# Computed elastic constant C44 and maximum zone-centre phonon frequency without LO shift for crystals that contain tellurium

I calculated the elastic constant C44 and maximum zone-centre phonon frequency without LO shift of 13 crystals that contain tellurium with Stillinger-Weber, running LAMMPS 22 Jul 2025, and set out the values in the table below.

```
crystal      structure  C44 (GPa)  max. phonon at Γ, no LO shift (cm⁻¹)
Zn8TeSe3S4        P3m1         28                                 452.0
Zn4CdTe2S3         R3m         28                                 438.4
Zn6Te4SeS           P3         26                                 410.3
Zn5Te4S            R3m         23                                 398.9
Cd6TeS5           P31m         34                                 375.6
Hg4TeS3          P-4m2         25                                 343.7
Cd4Te2SeS        P-42m         30                                 339.5
Zn2HgTeSe2        P3m1         18                                 312.9
Zn3Te2Se        P6_3mc         25                                 309.5
Zn2Cd2Te3Se       P3m1         22                                 291.4
Zn5Cd2Te7          R3m         17                                 273.3
Zn2CdTe3        P6_3mc         17                                 270.8
Cd4HgTe4Se         R3m         18                                 234.5
```

A higher maximum zone-centre phonon frequency without LO shift goes, in most cases, with a higher elastic constant C44. A counterexample: Zn6Te4SeS (maximum zone-centre phonon frequency without LO shift 410.3 cm⁻¹, elastic constant C44 26 GPa) and Cd4Te2SeS (maximum zone-centre phonon frequency without LO shift 339.5 cm⁻¹, elastic constant C44 30 GPa). The maximum zone-centre phonon frequency without LO shift of Zn6Te4SeS is higher, yet its elastic constant C44 is lower. Zn8TeSe3S4 and Cd6TeS5 also run against the tendency: the maximum zone-centre phonon frequency without LO shift is 452.0 cm⁻¹ for Zn8TeSe3S4 and 375.6 cm⁻¹ for Cd6TeS5, yet the elastic constant C44 is 28 GPa for Zn8TeSe3S4 and 34 GPa for Cd6TeS5, so the elastic constant C44 of Zn8TeSe3S4 is lower. The highest maximum zone-centre phonon frequency without LO shift in the table belongs to Zn8TeSe3S4 and the lowest to Cd4HgTe4Se. Zn2HgTeSe2 and Zn3Te2Se have nearly the same maximum zone-centre phonon frequency without LO shift, 312.9 cm⁻¹ and 309.5 cm⁻¹, but clearly different elastic constants C44: 18 GPa and 25 GPa. If I take only the 7 crystals that contain sulfur, the mean maximum zone-centre phonon frequency without LO shift comes to 394.1 cm⁻¹. The remaining crystals give a mean of 282.1 cm⁻¹.